For 8 crystals that contain cadmium, the minimum optical phonon frequency and mean nearest-neighbour distance were calculated at the Stillinger-Weber level in LAMMPS 22 Jul 2025. The results are tabulated below.

```
crystal      structure  min. optical phonon at Γ (cm⁻¹)  mean nearest-neighbour distance (Å)
Zn2Cd2SeS3        Pmm2                            71.09                               2.4235
Zn2Cd4Se3S3       P3m1                            39.28                               2.4845
Cd6TeS5           P3m1                            37.90                               2.5430
Cd4TeS3          P-4m2                            66.68                               2.5706
Cd5TeSe2S2       I-4m2                            53.21                               2.5995
Zn5CdTe5Se        P3m1                            29.18                               2.6098
CdHgTeSe          Pmm2                            71.47                               2.6804
Cd4HgTe5            Cm                            47.26                               2.8018
```

The highest minimum optical phonon frequency in the table belonged to CdHgTeSe, at 71.47 cm⁻¹, and the lowest to Zn5CdTe5Se, at 29.18 cm⁻¹. The minimum optical phonon frequency did not follow the mean nearest-neighbour distance in any evident way. A pair with almost equal mean nearest-neighbour distance but distinct minimum optical phonon frequency was Cd5TeSe2S2 and Zn5CdTe5Se: 2.5995 Å and 2.6098 Å, against 53.21 cm⁻¹ and 29.18 cm⁻¹. Calculations of this kind did not show whether all of these crystals could be synthesised, and some were known only as hypothetical structures.